**Calculated maximum atomic spin moment and outward shift of the neighbours of point defects in crystals that contain gallium**

We start from a table of 6 point defects in crystals that contain gallium. For each one it gives the maximum atomic spin moment and outward shift of the neighbours, as calculated with PBE in GPAW 26.7.0.

| crystal | crystal structure | defect | max. spin moment of an atom (μB) | mean outward shift of neighbours (Å) |
|---|---|---|---|---|
| GaInSe2 | – | In vacancy, sheet, cell of 31 atoms | 0.14 | 0.012 |
| MnGa2S4 | I-4 | Mn-on-Ga antisite (site 1 of 2), cell of 35 atoms | 4.12 | 0.026 |
| MnGa4 | Im-3m | Ga-on-Mn antisite, cell of 30 atoms | 1.15 | 0.070 |
| GaSe | – | Se-on-Ga antisite, sheet, cell of 36 atoms | 0.18 | 0.214 |
| Ga2CdTe4 | I-4 | Te-on-Ga antisite (site 2 of 2), cell of 35 atoms | 0.17 | 0.351 |
| GaTe | – | Te-on-Ga antisite, sheet, cell of 36 atoms | 0.17 | 0.357 |

For this set, the maximum atomic spin moment and the outward shift of the neighbours appear to be unrelated. Looking down the outward shift of the neighbours column, the largest value belongs to the Te-on-Ga antisite in GaTe (0.357 Å) and the smallest to the In vacancy in GaInSe2 (0.012 Å).